# Calculated mean nearest-neighbour distance and maximum zone-centre phonon frequency without LO shift for crystals that contain manganese

We calculated mean nearest-neighbour distance and maximum zone-centre phonon frequency without LO shift for 9 crystals that contain manganese with MACE-MPA-0, running MACE. The values follow.

| crystal | mean nearest-neighbour distance (Å) | max. phonon at Γ, no LO shift (cm⁻¹) |
|---|---|---|
| Ti2MnCo (P4/mmm) | 2.56 | 317.9 |
| Mn6PdIr (P-6m2) | 2.55 | 217.7 |
| MnFePt6 (P4/mmm) | 2.76 | 209.6 |
| V2MnCoAs2 (R3m) | 2.37 | 261.4 |
| MnCo (CsCl type) | 2.49 | 212.0 |
| MnZnO2 (P3m1) | 2.03 | 465.4 |
| Mn3FeTe4 (C2/m) | 2.80 | 153.7 |
| Mn2TeS (P-6m2) | 2.66 | 184.7 |
| VMn3O8 (Pmmm) | 1.92 | 539.5 |

Where the mean nearest-neighbour distance is larger, the maximum zone-centre phonon frequency without LO shift is mostly lower. The tendency fails for Ti2MnCo and MnCo: mean nearest-neighbour distance 2.56 Å against 2.49 Å, maximum zone-centre phonon frequency without LO shift 317.9 cm⁻¹ against 212.0 cm⁻¹. The crystal with the larger mean nearest-neighbour distance, Ti2MnCo, has the higher maximum zone-centre phonon frequency without LO shift. Of all entries, VMn3O8 has the highest maximum zone-centre phonon frequency without LO shift (539.5 cm⁻¹) and Mn3FeTe4 the lowest (153.7 cm⁻¹).